Calculated density, band gap and volume per atom for crystals of space group P2_1/m

Here are 6 crystals of space group P2_1/m with their density, band gap and volume per atom. The values come from rev-vdW-DF2 calculations run in CP2K. Mean atomic mass comes from the formula alone, not from the calculations.

```
crystal  density (g/cm³)  band gap (eV)  mean atomic mass (u)  volume per atom (Å³)
Pb2TeSe            7.760           0.53                155.24                 33.22
Sn2TeSe            5.828           0.52                111.00                 31.63
Ge2TeSe            5.430           0.51                 87.96                 26.90
TiW               12.001           0.00                115.85                 16.03
NbBiTe4            7.168           0.00                135.38                 31.36
NiPdGe2            8.394           0.00                 77.59                 15.35
```

On the whole, volume per atom goes up with band gap: where the band gap is larger, the volume per atom tends to be larger too. This does not hold for Ge2TeSe and NbBiTe4, though: the band gap of Ge2TeSe is larger (0.51 eV compared with 0.00 eV), yet its volume per atom is smaller than that of NbBiTe4 (26.90 Å³ compared with 31.36 Å³).